## Computed change in volume per atom, distance to the site's neighbours and density of states near the Fermi level of point defects in crystals that contain molybdenum

The following table holds the change in volume per atom, distance to the site's neighbours and density of states near the Fermi level of 12 point defects in crystals that contain molybdenum. Each value was obtained from an HSE06 calculation in the unnamed code.

```
crystal     crystal structure                      defect  change in volume (%)  mean distance to neighbours (Å)  DOS within 0.4 eV of the Fermi level (states/eV per atom)
Mo2C                    P-31m   N-doped, cell of 27 atoms                -0.323                             2.08                                                      0.519
MoN                    P6_3mc  As-doped, cell of 48 atoms                 0.821                             2.22                                                      0.290
Nb2AlMo2C3           P6_3/mmc                     4.17% P                 1.205                             2.34                                                      0.367
Ti2MoSi2               P4/mbm  Cr-doped, cell of 30 atoms                -0.741                             2.50                                                      0.324
Ir3Mo                P6_3/mmc                      25% Nb                 0.759                             2.73                                                      0.440
Mo3Sn                   Pm-3n  Al-doped, cell of 32 atoms                -1.056                             2.77                                                      0.445
Mo                        bcc  Zr-doped, cell of 32 atoms                 1.071                             2.78                                                      0.454
PtMo3                   Pm-3n  Ag-doped, cell of 32 atoms                 0.260                             2.78                                                      0.763
BaMoO3       cubic perovskite                       25% K                -1.988                             2.83                                                      0.295
TaMoN                  P4/nmm                      25% As                23.813                             2.85                                                      0.304
Mo3Ge                   Pm-3n                     16.7% W                 0.425                             2.86                                                      0.394
Al2WMo5                 P-4m2  Ti-doped, cell of 32 atoms                 0.000                             2.86                                                      0.324
```

Within this set, knowing the density of states near the Fermi level of a crystal says little about its distance to the site's neighbours. Similar densities of states near the Fermi level need not mean similar distances to the site's neighbours. For As-doped MoN and BaMoO3 with 25% K the density of states near the Fermi level is 0.290 states/eV per atom and 0.295 states/eV per atom, while the distance to the site's neighbours is 2.22 Å and 2.83 Å.